Collected below are 9 crystals of three elements and their maximum zone-centre phonon frequency without LO shift, transverse speed of sound, elastic constant C44 and elastic constant C12, each value the result of a PET-OMAD-S calculation in UPET.

<table>
<tr><th>crystal</th><th>structure</th><th>max. phonon at Γ, no LO shift (cm⁻¹)</th><th>transverse speed of sound (km/s)</th><th>C44 (GPa)</th><th>C12 (GPa)</th></tr>
<tr><td>Rb4HgP2</td><td>R-3m</td><td>325.66</td><td>1.351</td><td>4</td><td>10.4</td></tr>
<tr><td>Ca2SbCl</td><td>P3m1</td><td>237.81</td><td>1.679</td><td>4</td><td>21.0</td></tr>
<tr><td>YVS4</td><td>I4_1/amd</td><td>505.93</td><td>2.349</td><td>20</td><td>21.8</td></tr>
<tr><td>Mg3Te2Se</td><td>P3m1</td><td>294.64</td><td>1.743</td><td>10</td><td>30.6</td></tr>
<tr><td>Si4SnC5</td><td>I-4m2</td><td>856.84</td><td>5.879</td><td>177</td><td>34.1</td></tr>
<tr><td>AlInP2</td><td>P-4m2</td><td>407.99</td><td>3.017</td><td>44</td><td>35.0</td></tr>
<tr><td>Ga7AsN6</td><td>R3m</td><td>683.44</td><td>3.111</td><td>48</td><td>88.5</td></tr>
<tr><td>Ta2NbRu3</td><td>P4/mmm</td><td>202.12</td><td>2.217</td><td>68</td><td>125.1</td></tr>
<tr><td>TaCu2Ir</td><td>P4/mmm</td><td>222.71</td><td>2.158</td><td>89</td><td>250.3</td></tr>
</table>

Looking at maximum zone-centre phonon frequency without LO shift alone, Si4SnC5 leads with 856.84 cm⁻¹, and Ta2NbRu3 trails with 202.12 cm⁻¹. By and large, the higher the maximum zone-centre phonon frequency without LO shift, the higher the transverse speed of sound. Rb4HgP2 and Ta2NbRu3 go against this tendency. Rb4HgP2 has the higher maximum zone-centre phonon frequency without LO shift (325.66 cm⁻¹ against 202.12 cm⁻¹), yet its transverse speed of sound is lower than that of Ta2NbRu3: 1.351 km/s compared with 2.217 km/s.